## Table of elastic constant C44, longitudinal speed of sound and density: crystals that contain oxygen

Calculated values of elastic constant C44, longitudinal speed of sound and density follow for 6 crystals that contain oxygen. Method: PBEsol. Program: VASP 6.6.1.

| crystal | structure | C44 (GPa) | longitudinal speed of sound (km/s) | density (g/cm³) |
|---|---|---|---|---|
| NaScTi2O6 | Fm-3m | 76 | 9.1 | 3.92 |
| Mg4HfSiO8 | F-43m | 81 | 7.2 | 4.89 |
| RbYO2 | R-3m | 34 | 5.5 | 5.12 |
| CdGeO3 | R-3 | 35 | 5.9 | 6.78 |
| ZnCdCu2O4 | P4/mmm | 49 | 5.7 | 7.33 |
| ZrHfO4 | I4_1/a | 32 | 6.0 | 8.44 |

On the whole, the elastic constant C44 is lower where the density is higher. ZnCdCu2O4 goes against this. Its density is higher than that of RbYO2 (7.33 g/cm³ against 5.12 g/cm³), yet its elastic constant C44 is higher (49 GPa against 34 GPa). At the top of the range in density stands ZrHfO4, with 8.44 g/cm³. At the bottom stands NaScTi2O6, with 3.92 g/cm³.